### Crystals that contain magnesium and their computed minimum direct gaps

For 10 crystals that contain magnesium I ran LAK calculations in VASP. The table shows the resulting minimum direct gaps. The crystal structures come from a prior PBEsol relaxation. I didn't compute the mean atomic mass. It is simply worked out from the formula.

| crystal | structure | minimum direct gap (eV) | mean atomic mass (u) |
|---|---|---|---|
| Mg3CdF8 | C2/m | 6.119 | 28 |
| Mg2ZnO3 | I4/mmm | 4.463 | 27 |
| MgGeN2 | Pna2_1 | 3.680 | 31 |
| MgTiBi2O6 | R-3 | 3.087 | 59 |
| CaMgTe2 | P3m1 | 3.086 | 80 |
| MgCdO2 | P4/mmm | 3.063 | 42 |
| Mg2ZnCdO4 | P-4m2 | 1.998 | 36 |
| Mg2HfTiO6 | P4/mmm | 1.972 | 37 |
| MgCd5Se3S3 | Pm | 1.871 | 77 |
| MgCd4Te2Se3 | R3m | 1.048 | 97 |

I get the largest minimum direct gap for Mg3CdF8, 6.119 eV, and the smallest minimum direct gap for MgCd4Te2Se3, 1.048 eV. I see a tendency for a higher mean atomic mass to come with a smaller minimum direct gap, with a few entries that don't follow it. I'd point to MgTiBi2O6 and Mg2ZnCdO4 as one exception. The mean atomic mass is 59 u for MgTiBi2O6 and 36 u for Mg2ZnCdO4, while the minimum direct gap is 3.087 eV for MgTiBi2O6 and 1.998 eV for Mg2ZnCdO4, so the minimum direct gap of MgTiBi2O6 is larger despite its higher mean atomic mass.